### Exercise: electron affinity, band gap and ionisation energy for films with (110) faces that contain sulfur

This exercise uses 11 films with (110) faces that contain sulfur. Their electron affinity, band gap and ionisation energy come from calculations with HSE06 in VASP. Before these calculations, the structures had been relaxed with PBEsol.

```
crystal,crystal structure,film,electron affinity (eV),band gap (eV),ionisation energy (eV)
SnSeS(110),I4_1md,10.6 Å,4.999,1.3,6.3
CdS(110),rock salt,13.3 Å,4.793,0.7,5.5
HgS(110),zinc blende,10.4 Å,4.676,1.4,6.0
GeS2(110),I-42d,9.8 Å,4.292,3.1,7.4
SnS(110),rock salt,8.1 Å,3.611,1.3,4.9
AlAgS2(110),I-42d,8.0 Å,3.551,3.2,6.8
PbSnS2(110),P4/mmm,8.8 Å,3.311,0.6,3.9
PbS(110),rock salt,12.5 Å,3.296,1.6,4.9
Th5Si5S4O16(110),–,"13 Å, S at the surface",3.231,3.3,6.5
ZnS(110),zinc blende,11.4 Å,3.113,3.6,6.8
BaS(110),rock salt,11.2 Å,1.774,2.5,4.3
```

Of all the crystals, ZnS(110) has the largest band gap. It is 3.6 eV. At the other end stands PbSnS2(110), with 0.6 eV. The ionisation energy and the band gap mostly rise together. A crystal with a higher ionisation energy usually has a larger band gap. Compare SnSeS(110) and BaS(110). The ionisation energy is higher for SnSeS(110), 6.3 eV against 4.3 eV. Still, the band gap of SnSeS(110) is smaller, 1.3 eV against 2.5 eV. GeS2(110) and Th5Si5S4O16(110) give a second exception. GeS2(110) has the higher ionisation energy, 7.4 eV against 6.5 eV. Yet its band gap is smaller, at 3.1 eV against 3.3 eV for Th5Si5S4O16(110). 3 crystals in the table contain tin. Their mean band gap is 1.1 eV. The other crystals have a mean band gap of 2.4 eV.